Below, the outward shift of the neighbours, defect formation energy and maximum shift of a host atom are listed for 12 point defects in crystals that contain gallium. These values were obtained from calculations with PET-OMAD-S in UPET 0.3.1.

```
crystal    crystal structure                                                       defect  mean outward shift of neighbours (Å)  defect formation energy (eV)  max. shift of a host atom (Å)
Ga2GeTe4                   –            Ga vacancy (site 1 of 2), sheet, cell of 27 atoms                                 −0.09                          1.26                          0.488
Ga3InSb4               P-43m                                 Sb vacancy, cell of 31 atoms                                 −0.30                          2.31                          1.171
GaInTe2               P4/mmm                                 In vacancy, cell of 31 atoms                                  0.02                          0.61                          0.030
GaIn2As3               I-4m2                          Ga-on-In antisite, cell of 30 atoms                                 −0.14                         −0.20                          0.151
AlGaInSb3                 Cm            Ga-on-In antisite (site 1 of 2), cell of 24 atoms                                 −0.12                         −0.07                          0.142
Ga3As2P                I-4m2          Ga vacancy (next to 2 As and 2 P), cell of 29 atoms                                 −0.28                          3.53                          0.414
AlGa2As3                Imm2  Ga-on-As antisite (next to 1 Al and 3 Ga), cell of 30 atoms                                 −0.01                          2.22                          0.026
GaInAsP                  R3m                          Ga-on-In antisite, cell of 28 atoms                                 −0.14                         −0.33                          0.146
Ga2SbAs                  R3m                                 Sb vacancy, cell of 27 atoms                                 −0.29                          2.06                          0.650
GaInAs2                P-4m2                          Ga-on-As antisite, cell of 32 atoms                                 −0.04                          1.66                          0.230
AlGa7Au4                Amm2           Ga-on-Au antisite (next to 8 Ga), cell of 24 atoms                                  0.01                          0.81                          0.025
GaInSb2                P-4m2                          In-on-Ga antisite, cell of 32 atoms                                  0.13                          0.07                          0.132
```

Of all crystals listed, the Sb vacancy in Ga3InSb4 has the largest maximum shift of a host atom, at 1.171 Å, and the Ga-on-Au antisite in AlGa7Au4 the smallest, at 0.025 Å. Where the outward shift of the neighbours is larger, the maximum shift of a host atom is mostly smaller. An exception is seen with the Ga vacancy in Ga2GeTe4 and the Ga-on-In antisite in GaIn2As3: the Ga vacancy in Ga2GeTe4 has the larger outward shift of the neighbours (−0.09 Å against −0.14 Å), yet its maximum shift of a host atom (0.488 Å) is larger than that of the Ga-on-In antisite in GaIn2As3 (0.151 Å). The Ga-on-As antisite in GaInAs2 and the Ga-on-In antisite in AlGaInSb3 also depart from the tendency. Of the two, the larger outward shift of the neighbours belongs to the Ga-on-As antisite in GaInAs2 (−0.04 Å versus −0.12 Å), whereas the maximum shift of a host atom of the Ga-on-As antisite in GaInAs2, 0.230 Å, is larger than the 0.142 Å of the Ga-on-In antisite in AlGaInSb3.

All defects are neutral, and the energies given are for atoms exchanged with the pure elements.